**Maximum atomic spin moment and density of states near the Fermi level of films with (10-10) faces from calculation**

For 8 films with (10-10) faces, the table reports maximum atomic spin moment and density of states near the Fermi level. All entries come from PBEsol calculations run in VASP 6.6.1.

| crystal | crystal structure | film | max. spin moment of an atom (μB) | DOS within 0.2 eV of the Fermi level (states/eV per atom) |
|---|---|---|---|---|
| Ti4GaSn(10-10) | – | 8 Å, Sn at the surface | 0.1 | 1.4 |
| Cr3Fe4Ni2(10-10) | – | 10 Å, Ni at the surface | 2.0 | 1.3 |
| CoPd(10-10) | R-3m | 5.3 Å | 2.0 | 1.2 |
| Co(10-10) | hcp | 12.8 Å | 1.8 | 0.9 |
| FeSn(10-10) | P6/mmm | 12.0 Å | 2.1 | 0.8 |
| HfFeGe(10-10) | P-62m | 11.2 Å | 2.0 | 0.8 |
| MnSb(10-10) | NiAs type | 10.3 Å | 3.2 | 0.6 |
| MnCrTe2(10-10) | P-3m1 | 10.6 Å | 3.8 | 0.6 |

Crystals with a higher density of states near the Fermi level mostly have a smaller maximum atomic spin moment, though there are exceptions. For Cr3Fe4Ni2(10-10) (density of states near the Fermi level 1.3 states/eV per atom, maximum atomic spin moment 2.0 μB) and Co(10-10) (density of states near the Fermi level 0.9 states/eV per atom, maximum atomic spin moment 1.8 μB), the tendency fails: the higher density of states near the Fermi level belongs to Cr3Fe4Ni2(10-10), yet its maximum atomic spin moment is larger.